## Table of volume per atom and elastic constant C44 for crystals that contain sodium

We consider 8 crystals that contain sodium. Their volume per atom and elastic constant C44 were computed in UPET at the PET-OMAD-S level and are listed below.

| crystal | structure | volume per atom (Å³) | C44 (GPa) |
|---|---|---|---|
| KNaAl2Te4 | I422 | 29.59 | 13 |
| Na4MgAg | I422 | 28.97 | 7 |
| NaSrP | half-Heusler | 28.44 | 10 |
| NaCdP | P6_3mc | 25.02 | 8 |
| NaSc2CuTe4 | P4/mmm | 24.68 | 16 |
| NaH | rock salt | 13.79 | 19 |
| NaTaN2 | R-3m | 11.85 | 51 |
| Na2TiWO6 | R3 | 11.26 | 35 |

The elastic constant C44 reaches its maximum for NaTaN2 and its minimum for Na4MgAg. The two values are 51 GPa and 7 GPa. The volume per atom and the elastic constant C44 tend to move in opposite directions. Where the volume per atom is larger, the elastic constant C44 is mostly lower. KNaAl2Te4 is an exception. Its volume per atom is larger than that of NaCdP (29.59 Å³ against 25.02 Å³). Yet its elastic constant C44, 13 GPa, is higher than that of NaCdP, 8 GPa.